The following table lists 7 films with (110) faces together with their surface energy and mean nearest-neighbour distance, values that were obtained from SevenNet-0 calculations carried out in SevenNet.

```
crystal,crystal structure,film,surface energy (J/m²),mean nearest-neighbour distance (Å)
ThSiO4(110),I4_1/amd,5.0 Å,1.08,1.77
GaP(110),zinc blende,3.9 Å,0.57,2.32
VMn2Al(110),Heusler,6.2 Å,2.29,2.48
AlNiAg(110),I4mm,8.5 Å,1.29,2.48
ZrTiSi4(110),C2/m,7.0 Å,1.71,2.50
ZrVMnOs(110),F-43m,8.8 Å,1.64,2.56
In(110),bcc,5.4 Å,0.23,3.21
```

No clear relation between the surface energy and the mean nearest-neighbour distance emerges from these results. The highest surface energy in the table is found for VMn2Al(110), namely 2.29 J/m², and the lowest for In(110), namely 0.23 J/m².